# Results for point defects in crystals that contain sulfur: distance to the site's neighbours and density of states near the Fermi level

We calculate the distance to the site's neighbours and density of states near the Fermi level of 9 point defects in crystals that contain sulfur with PBEsol, using GPAW, and collect the values in the table below.

```
crystal    crystal structure                             defect  mean distance to neighbours (Å)  DOS within 0.4 eV of the Fermi level (states/eV per atom)
NbSeS                      –                    14.3% Bi, sheet                            2.803                                                      0.470
HfSnS4                     –                    4.17% Cl, sheet                            2.754                                                      0.075
Hf2TeSe2S                  –                      25% Nb, sheet                            2.633                                                      0.353
LiTiS2                 P-3m1                           12.5% As                            2.544                                                      0.418
TaS2                       –  Sb-doped, sheet, cell of 36 atoms                            2.520                                                      0.408
Cs2GeCS                P-6m2         Sb-doped, cell of 35 atoms                            2.452                                                      0.441
NbWS4                      –                     12.5% P, sheet                            2.426                                                      0.543
NiS2                    Pa-3                           12.5% Se                            2.353                                                      0.712
Co3S4                  Fd-3m                           16.7% Ni                            2.134                                                      0.557
```

A higher density of states near the Fermi level tends to go with a smaller distance to the site's neighbours in this table. The tendency does not hold between NbSeS with 14.3% Bi and Sb-doped TaS2: the density of states near the Fermi level is 0.470 states/eV per atom for NbSeS with 14.3% Bi and 0.408 states/eV per atom for Sb-doped TaS2, but the distance to the site's neighbours is 2.803 Å for NbSeS with 14.3% Bi and 2.520 Å for Sb-doped TaS2, so NbSeS with 14.3% Bi has the larger distance to the site's neighbours. Of all entries, NbSeS with 14.3% Bi reaches the largest distance to the site's neighbours (2.803 Å), while Co3S4 with 16.7% Ni shows the smallest (2.134 Å).